## Computed volume per atom, formation energy and density of crystals of space group Pmmm

The following table covers 13 crystals of space group Pmmm and gives their volume per atom, formation energy and density as calculated with PBEsol in VASP. Unlike the other columns, the mean atomic mass follows from the formula rather than from the calculations.

| crystal | mean atomic mass (u) | volume per atom (Å³) | formation energy (eV/atom) | density (g/cm³) |
|---|---|---|---|---|
| Na3In3P2 | 59.42 | 30.2 | 0.08 | 3.270 |
| Ge3SnTe2Se2 | 93.72 | 25.0 | −0.17 | 6.231 |
| SiGeSn2Se8 | 80.83 | 24.9 | −0.05 | 5.383 |
| LiLaCdP2 | 64.04 | 19.2 | −0.80 | 5.553 |
| AlRhIr | 107.37 | 16.4 | 0.03 | 10.859 |
| ZrTiSi2 | 48.82 | 15.8 | −0.60 | 5.124 |
| HfTiSi2 | 70.63 | 15.5 | −0.56 | 7.551 |
| Zn3Pt3Si2 | 104.69 | 14.0 | −0.32 | 12.454 |
| CoNi3Si8 | 38.31 | 12.8 | −0.51 | 4.969 |
| TaCoNiRu | 99.91 | 12.7 | −0.27 | 13.112 |
| Fe11NiPt4 | 90.83 | 12.3 | −0.07 | 12.249 |
| Sc2GaInN4 | 41.31 | 11.2 | −0.98 | 6.140 |
| ZnGeB4 | 30.21 | 9.5 | 0.42 | 5.288 |

TaCoNiRu tops the table in density with 13.112 g/cm³. Na3In3P2 sits at the bottom with 3.270 g/cm³. In general, where the mean atomic mass is higher, the density is higher too.

The trend fails for Na3In3P2 against ZnGeB4: Na3In3P2 leads in mean atomic mass (59.42 u against 30.21 u), but its density is lower (3.270 g/cm³ against 5.288 g/cm³). Density is mean atomic mass divided by volume per atom. For Na3In3P2 the volume per atom is 30.2 Å³, against 9.5 Å³ for ZnGeB4, and this is enough to make Na3In3P2 the less dense crystal although its atoms are heavier. The 3 crystals that contain nickel have a mean density of 10.110 g/cm³, the others 6.785 g/cm³.